### Results for films with (11-20) faces that contain silicon: ionisation energy, electron affinity and surface energy

For 10 films with (11-20) faces that contain silicon, ionisation energy, electron affinity and surface energy were calculated with PBE in SIESTA 5.4.2 and are given in the table.

| crystal | crystal structure | film | ionisation energy (eV) | electron affinity (eV) | surface energy (J/m²) |
|---|---|---|---|---|---|
| ZnSiN2(11-20) | R3m | 9.2 Å | 5.241 | 4.03 | 1.13 |
| Ga2SiTe(11-20) | P3m1 | 6.2 Å | 4.871 | 4.27 | 0.50 |
| SnGeSiC(11-20) | R3m | 3.7 Å | 4.779 | 3.95 | 0.81 |
| SiGe2C(11-20) | P3m1 | 7.2 Å | 4.615 | 4.41 | 0.66 |
| Si2GeC(11-20) | P3m1 | 6.9 Å | 4.312 | 4.20 | 0.34 |
| TaSiC2(11-20) | P6_3mc | 6.4 Å | 4.046 | 3.91 | 1.93 |
| Li2CdSiGe2(11-20) | R3m | 4.3 Å | 3.725 | 3.24 | 0.45 |
| Li2ZnSi3(11-20) | P3m1 | 4.1 Å | 3.536 | 3.43 | 0.84 |
| SrAl2Si2(11-20) | P-3m1 | 8.4 Å | 3.372 | 2.90 | 0.83 |
| Na6SiTe(11-20) | P-6m2 | 5.3 Å | 1.710 | 1.67 | 0.28 |

- The largest electron affinity was found for SiGe2C(11-20), at 4.41 eV. The smallest electron affinity was that of Na6SiTe(11-20), at 1.67 eV.
- Where the electron affinity was larger, the ionisation energy was mostly higher too.
- SiGe2C(11-20) and ZnSiN2(11-20) did not fit the tendency. SiGe2C(11-20) had the larger electron affinity, 4.41 eV against 4.03 eV, and still the lower ionisation energy, 4.615 eV against 5.241 eV.
- Crystals that contain carbon, 4 in all, averaged 4.12 eV in electron affinity, against 3.26 eV for the remaining ones.